Calculated electron affinity and minimum direct gap of films that contain aluminium

The following table holds results for 6 films that contain aluminium, namely their electron affinity and minimum direct gap. These were computed with HSE03 in the unnamed code. The crystal structures used here were relaxed beforehand with PBEsol.

| crystal | crystal structure | film | electron affinity (eV) | minimum direct gap (eV) |
|---|---|---|---|---|
| ScAlGaN3(11-20) | P3m1 | 6.4 Å | 2.36 | 2.83 |
| TaAlO4(001) | C2/m | 12.3 Å | 2.51 | 5.38 |
| AlBiO3(11-20) | R-3 | 5.0 Å | 2.90 | 3.82 |
| AlGa4P5(11-20) | R3m | 3.9 Å | 3.60 | 2.67 |
| AlInP2(110) | Pmc2_1 | 10.4 Å | 3.70 | 2.10 |
| AlIn4As2P3(11-20) | R3m | 8.3 Å | 3.79 | 1.85 |

At 5.38 eV, the minimum direct gap of TaAlO4(001) is the largest in this set, while AlIn4As2P3(11-20) has the smallest minimum direct gap, 1.85 eV. The electron affinity mostly runs against the minimum direct gap, so that a larger minimum direct gap tends to come with a smaller electron affinity. This does not hold for TaAlO4(001) and ScAlGaN3(11-20). Although TaAlO4(001) has the larger minimum direct gap of the two (5.38 eV against 2.83 eV), its electron affinity is larger, at 2.51 eV against 2.36 eV. The 3 crystals that contain phosphorus have a mean minimum direct gap of 2.21 eV, against 4.01 eV for the rest.